This exercise uses 13 point defects in crystals that contain niobium. Their defect formation energy, outward shift of the neighbours and density of states near the Fermi level come from calculations with PBE in the unnamed code.

| crystal | crystal structure | defect | defect formation energy (eV) | mean outward shift of neighbours (Å) | DOS within 0.4 eV of the Fermi level (states/eV per atom) |
|---|---|---|---|---|---|
| Nb2CN | P3m1 | C vacancy, cell of 35 atoms | 0.6 | -0.058 | 0.576 |
| NbCr2 | cubic Laves | Cr-on-Nb antisite, cell of 24 atoms | 1.1 | -0.026 | 1.063 |
| TiNbSiGe | Cm | Ge vacancy, cell of 31 atoms | 2.1 | -0.084 | 0.587 |
| NbAl10Mo | R-3 | Al-on-Mo antisite, cell of 48 atoms | 2.3 | 0.059 | 0.282 |
| Nb2AlC | P6_3/mmc | C vacancy, cell of 31 atoms | 2.5 | 0.010 | 0.439 |
| Nb6AlSiC4 | P-6m2 | Al vacancy, cell of 47 atoms | 2.8 | -0.009 | 0.412 |
| TaNbC | P2/m | C vacancy (next to 3 Nb and 3 Ta), cell of 23 atoms | 2.9 | 0.039 | 0.528 |
| HfNbCN | R3m | Nb vacancy, cell of 27 atoms | 3.2 | 0.075 | 0.264 |
| Ta3Nb2C5 | R-3m | Ta vacancy (site 1 of 2), cell of 39 atoms | 4.2 | 0.042 | 0.312 |
| Nb3WSi8 | Immm | Nb vacancy (site 1 of 2), cell of 35 atoms | 4.4 | -0.067 | 0.377 |
| TaNbAsP | Imm2 | P vacancy, cell of 35 atoms | 4.4 | 0.017 | 0.334 |
| NbC | NiAs type | Nb vacancy, cell of 35 atoms | 4.9 | 0.043 | 0.468 |
| HfNb2VC4 | R3m | V vacancy, cell of 31 atoms | 5.4 | 0.064 | 0.342 |

The Nb vacancy in HfNbCN has the largest outward shift of the neighbours in the table, 0.075 Å. The smallest outward shift of the neighbours belongs to the Ge vacancy in TiNbSiGe, with -0.084 Å. There is a trend. A higher density of states near the Fermi level tends to go with a smaller outward shift of the neighbours.

Compare the C vacancy in TaNbC and the Nb vacancy in Nb3WSi8. The density of states near the Fermi level is higher for the C vacancy in TaNbC, 0.528 states/eV per atom against 0.377 states/eV per atom. Still, the outward shift of the neighbours of the C vacancy in TaNbC is larger, 0.039 Å against -0.067 Å. Compare the Nb vacancy in NbC and the P vacancy in TaNbAsP as well. The density of states near the Fermi level is 0.468 states/eV per atom for the Nb vacancy in NbC and 0.334 states/eV per atom for the P vacancy in TaNbAsP. The higher density of states near the Fermi level thus belongs to the Nb vacancy in NbC. Even so, the outward shift of the neighbours of the Nb vacancy in NbC (0.043 Å) is larger than that of the P vacancy in TaNbAsP (0.017 Å). On average, the outward shift of the neighbours is -0.053 Å for the crystals that contain silicon, of which there are 3. It is 0.026 Å for the rest.

The defect energies are for neutral defects. Atoms that are added or removed are exchanged with the pure elements.